# Table of ionisation energy, surface energy, band gap and electron affinity for films with (100) faces that contain oxygen

We calculated the ionisation energy, surface energy, band gap and electron affinity of 8 films with (100) faces that contain oxygen. The method was PBEsol. The program was VASP 6.6.1. The results are collected in the table below.

```
crystal         crystal structure    film  ionisation energy (eV)  surface energy (J/m²)  band gap (eV)  electron affinity (eV)
Bi2SO2(100)                  Pnnm   5.7 Å                   5.250                  0.623          1.118                     4.1
CsAuO(100)                   Cmcm   5.8 Å                   2.702                  0.196          1.452                     1.3
TiSnO4(100)                Pmn2_1   9.2 Å                   6.387                  1.511          1.466                     4.9
InHO2(100)                 Pmn2_1   8.2 Å                   6.262                  1.324          1.516                     4.7
Sr2ScVO6(100)                I4/m  11.1 Å                   6.097                  0.948          1.683                     4.4
Li2ScInO4(100)              I-4m2   6.4 Å                   5.319                  0.861          2.591                     2.7
HfTiO4(100)                    C2   9.7 Å                   7.687                  1.052          3.020                     4.7
GeO2(100)                P4_32_12  10.0 Å                   8.324                  0.476          3.045                     5.3
```

Which crystal has the largest band gap? The answer is GeO2(100), with 3.045 eV. The smallest band gap is found for Bi2SO2(100), with 1.118 eV. Now compare the band gap with the ionisation energy. Crystals with a larger band gap mostly have a higher ionisation energy as well. This is a tendency, not a strict rule. Be careful with this trend. For Li2ScInO4(100), the band gap is 2.591 eV and the ionisation energy is 5.319 eV. For TiSnO4(100), the band gap is 1.466 eV and the ionisation energy is 6.387 eV. Here the larger band gap comes with an ionisation energy that is lower.